Table of work function and density of states near the Fermi level, films that contain zirconium

The table lists work function and density of states near the Fermi level for 9 films that contain zirconium, calculated with RPBE in VASP. The crystal structures used here had been relaxed with PBE.

| crystal | crystal structure | film | work function (eV) | DOS within 0.2 eV of the Fermi level (states/eV per atom) |
|---|---|---|---|---|
| ZrTi2N3(110) | I4/mmm | 8.8 Å | 2.29 | 0.52 |
| ZrHfCN(110) | P4/mmm | 9.2 Å | 2.81 | 0.20 |
| Zr2CN(110) | P4/mmm | 11.6 Å | 2.71 | 0.24 |
| ZrTiSi2(010) | Pmc2_1 | 15.5 Å | 3.63 | 0.64 |
| Zr4CoAu(100) | I422 | 13.3 Å | 3.02 | 1.30 |
| ZrTiCS(11-20) | R3m | 6.7 Å | 3.27 | 0.58 |
| ZrC(001) | rock salt | 9.4 Å | 3.74 | 0.15 |
| ZrTiSi4(110) | F222 | 4.3 Å | 3.45 | 0.45 |
| ZrNbSiB(11-20) | R3m | 5.1 Å | 3.79 | 0.67 |

Work function and density of states near the Fermi level show no clear relation in this table. Density of states near the Fermi level ranges from 0.15 states/eV per atom for ZrC(001) to 1.30 states/eV per atom for Zr4CoAu(100).